Crystals of space group Aea2 and their mean nearest-neighbour distance and density

Here we collect the mean nearest-neighbour distance and density of 9 crystals of space group Aea2. The values come from calculations with PET-OMAD-S, run in UPET 0.3.1. The mean atomic mass comes from the chemical formula, not from the calculations.

| crystal | mean nearest-neighbour distance (Å) | mean atomic mass (u) | density (g/cm³) |
|---|---|---|---|
| AuSn2Sb2 | 2.8950 | 135.6 | 8.9 |
| In2Ag2Au | 2.7430 | 128.5 | 10.4 |
| Ag2AuSb2 | 2.7405 | 131.2 | 10.0 |
| Ag2AuPd2 | 2.6441 | 125.1 | 11.8 |
| WSb2Se6 | 2.4839 | 100.1 | 6.3 |
| WSb2S6 | 2.3493 | 68.9 | 5.0 |
| WBi2O6 | 1.9971 | 77.5 | 9.4 |
| WSb2O6 | 1.9375 | 58.2 | 7.2 |
| Si2CN4 | 1.4958 | 17.7 | 2.2 |

Of all crystals here, AuSn2Sb2 has the largest mean nearest-neighbour distance, with 2.8950 Å. At the other end is Si2CN4, with 1.4958 Å. In most cases, a higher mean atomic mass comes with a larger mean nearest-neighbour distance. Ag2AuSb2 and In2Ag2Au go against this trend. Ag2AuSb2 has the higher mean atomic mass of the two, 131.2 u against 128.5 u. Yet its mean nearest-neighbour distance is smaller: 2.7405 Å against 2.7430 Å.